Table of work function and surface energy for films with (110) faces

Listed below are 13 films with (110) faces with their work function and surface energy, all calculated with PBEsol using Quantum ESPRESSO.

```
crystal        crystal structure    film  work function (eV)  surface energy (J/m²)
CdS(110)               rock salt  17.2 Å               5.104                  0.722
CdSe(110)              rock salt  16.0 Å               5.026                  0.562
BeCo2Si(110)             Heusler   3.8 Å               5.025                  2.799
SrB6(110)                  Pm-3m  14.7 Å               4.960                  3.054
Ta(110)                      bcc  13.9 Å               4.849                  2.578
NaLiO4(110)                 P2/m  10.2 Å               4.726                  0.213
Nb2Mo3(110)               I4/mmm   6.7 Å               4.658                  2.991
NiCuAgSn(110)              F-43m   6.5 Å               4.643                  1.140
Ni4W(110)                   I4/m  12.0 Å               4.618                  3.010
Co(110)                      fcc   4.9 Å               4.525                  2.888
MnZn(110)              CsCl type   4.2 Å               4.518                  1.815
Al(110)                      fcc   5.7 Å               4.153                  1.085
Na2HgSn(110)               F-43m   5.1 Å               2.685                  0.324
```

In this set, the work function does not follow the surface energy in any clear way. SrB6(110) has the highest surface energy in the set, 3.054 J/m², while NaLiO4(110) has the lowest surface energy, 0.213 J/m².